The table below lists the minimum direct gap and electron affinity of 15 films with (110) faces that contain tellurium, as I calculated them with PBE in VASP 6.6.1. For the structures I relied on a prior relaxation with PBEsol.

```
crystal,crystal structure,film,minimum direct gap (eV),electron affinity (eV)
Sb4Te3Se3(110),P-1,14.0 Å,0.401,4.4
Ge2Sb2Te5(110),P-1,10.1 Å,0.332,4.4
SrZnTe2(110),–,"9 Å, Zn at the surface",0.197,5.5
GaAgTe2(110),I-42d,8.9 Å,1.334,3.9
SiTe2(110),I-42d,15.5 Å,1.017,4.5
ZnTe(110),zinc blende,4.3 Å,2.394,3.0
Pb5Te4Se(110),I4/mmm,12.8 Å,0.937,3.6
CaMgTe2(110),–,"9 Å, Mg at the surface",0.925,4.1
CaTe(110),–,"9 Å, Ca at the surface",1.781,2.8
Hg5Te3Se2(110),–,"12 Å, Se at the surface",0.243,4.8
PbTe(110),rock salt,11.5 Å,0.446,4.2
CdTe(110),zinc blende,9.2 Å,1.501,3.7
HgTe(110),–,"12 Å, Te at the surface",0.407,4.4
SrTe(110),rock salt,11.7 Å,1.391,2.6
InCuTe2(110),I-42d,8.7 Å,0.827,3.9
```

The electron affinity of SrZnTe2(110), 5.5 eV, is the largest in the table, and that of SrTe(110), 2.6 eV, is the smallest. Where the electron affinity is larger, the minimum direct gap tends to be smaller. The tendency does not hold for SiTe2(110) and PbTe(110). The electron affinity of SiTe2(110) is larger (4.5 eV against 4.2 eV), but its minimum direct gap (1.017 eV) is larger than that of PbTe(110) (0.446 eV).